The 7 crystals of space group Cmmm that contain nitrogen considered here were each calculated with PBEsol, using VASP, and their longitudinal speed of sound and mean nearest-neighbour distance are collected in the table.

| crystal | longitudinal speed of sound (km/s) | mean nearest-neighbour distance (Å) |
|---|---|---|
| ZrHf3N4 | 6.4 | 2.238 |
| Y3GaN4 | 6.8 | 2.296 |
| Y3InN4 | 6.9 | 2.382 |
| Zr3HfN4 | 7.4 | 2.253 |
| Sc3InN4 | 8.4 | 2.233 |
| Sc3GaN4 | 8.9 | 2.184 |
| Sc3AlN4 | 10.0 | 2.168 |

For most pairs of crystals in the table, the one with the larger mean nearest-neighbour distance has the lower longitudinal speed of sound. Y3InN4 and ZrHf3N4 go against this tendency. Y3InN4 has the larger mean nearest-neighbour distance of the two (2.382 Å against 2.238 Å). Yet its longitudinal speed of sound is higher: 6.9 km/s against 6.4 km/s.